Elemental crystals: density and volume per atom

For 10 elemental crystals, density and volume per atom were calculated with PBE, using the unnamed code. The results are tabulated below.

| crystal | structure | density (g/cm³) | volume per atom (Å³) |
|---|---|---|---|
| Cr | fcc | 7.3 | 11.88 |
| Mg | R-3m | 1.7 | 23.29 |
| C | Cmcm | 3.0 | 6.65 |
| Ni | Fddd | 8.9 | 11.01 |
| K | Immm | 0.9 | 73.63 |
| Mg | P-6m2 | 1.7 | 24.30 |
| Ga | Pm-3n | 6.0 | 19.43 |
| P | P4_2/mmc | 2.9 | 17.75 |
| Li | P-6m2 | 0.6 | 20.32 |
| Cr | Cmcm | 7.3 | 11.83 |

At the top of the volume per atom range is K with 73.63 Å³. At the bottom is C with 6.65 Å³. Density and volume per atom tend to move in opposite directions: where density is higher, volume per atom is usually smaller. Cr (fcc) and C go against this tendency. Cr (fcc) has the higher density (7.3 g/cm³ against 3.0 g/cm³), yet its volume per atom is larger: 11.88 Å³ against 6.65 Å³. Cr (fcc) is denser than C although it has the larger volume per atom. The reason is atomic mass: its atoms average 52.00 u, against 12.01 u for C. Density is mean atomic mass over volume per atom, so the heavier atoms decide it. A further case runs against the trend. Li has a density of 0.6 g/cm³ and a volume per atom of 20.32 Å³, while Mg (P-6m2) has 1.7 g/cm³ and 24.30 Å³, so Mg (P-6m2) has the higher density of the two, yet its volume per atom is larger. The mean atomic mass of Mg (P-6m2) is 24.30 u, compared with 6.94 u for Li. This is why Mg (P-6m2) ends up denser although each of its atoms takes more room. Density is mean atomic mass over volume per atom.